The 12 crystals of space group Cm that contain antimony in the table below are compared by their mean nearest-neighbour distance, density and lattice parameter b, which were computed with VASP 6.6.1 at the LAK level.

\begin{tabular}{lrrr}
\hline
crystal & mean nearest-neighbour distance (Å) & density (g/cm³) & b (Å) \\
\hline
SnPbBiSbCl2O4 & 2.42 & 6.60 & 5.5976 \\
In2SbAs & 2.75 & 5.25 & 4.5573 \\
In4SbAs2P & 2.68 & 5.11 & 4.4286 \\
AlGa3Sb4 & 2.71 & 4.88 & 4.4173 \\
Al4GaSb4As & 2.63 & 4.19 & 4.3667 \\
Al3Ga2Sb4As & 2.63 & 4.44 & 4.3664 \\
AlGa4Sb4As & 2.63 & 4.92 & 4.3640 \\
Ga5Sb4As & 2.63 & 5.17 & 4.3603 \\
Al5Sb4As & 2.63 & 3.96 & 4.3575 \\
Al3GaSb3As & 2.60 & 4.25 & 4.3346 \\
Al3GaSb3P & 2.55 & 4.06 & 4.2882 \\
Al4SbP3 & 2.41 & 2.92 & 4.0145 \\
\hline
\end{tabular}

Of all the crystals in the table, SnPbBiSbCl2O4 has the largest lattice parameter b at 5.5976 Å, while Al4SbP3 has the smallest lattice parameter b at 4.0145 Å. In most cases, the crystals with a larger lattice parameter b are also the ones whose density is higher, so the two properties tend to rise together. An example that breaks the trend is AlGa3Sb4, whose lattice parameter b of 4.4173 Å is larger than the 4.3603 Å of Ga5Sb4As, but whose density of 4.88 g/cm³ is lower than the 5.17 g/cm³ of Ga5Sb4As.